The following 8 crystals that contain antimony were calculated with rev-vdW-DF2 in VASP, and the table reports their mean nearest-neighbour distance and density of states near the Fermi level. Unlike the other columns, the mean atomic mass is obtained from the formula rather than from the calculations.

```
crystal     structure  mean atomic mass (u)  mean nearest-neighbour distance (Å)  DOS within 0.2 eV of the Fermi level (states/eV per atom)
AlSbPN           P3m1                  48.4                               2.2206                                                       0.16
CoSbSO2          Pmm2                  49.0                               2.0253                                                       0.41
Ba2NbSbO6        Pmm2                  58.5                               2.2090                                                       0.13
Mn2SbBr           R3m                  77.9                               2.5427                                                       0.53
GaInSbCl         P3m1                  85.4                               2.7357                                                       0.28
CdSiSb2           R3m                  96.0                               2.6519                                                       0.35
Ti2SbAsTe5       P3m1                 103.4                               2.8364                                                       0.80
SnPbSbCl         Amm2                 120.8                               3.0211                                                       0.34
```

There is a general tendency for the mean atomic mass to increase along with the mean nearest-neighbour distance, with some departures from it. The trend does not hold for AlSbPN and CoSbSO2. Although the mean nearest-neighbour distance of AlSbPN is larger (2.2206 Å compared with 2.0253 Å), its mean atomic mass of 48.4 u is lower than the 49.0 u of CoSbSO2. The largest mean nearest-neighbour distance in the table belongs to SnPbSbCl (3.0211 Å), and the smallest to CoSbSO2 (2.0253 Å).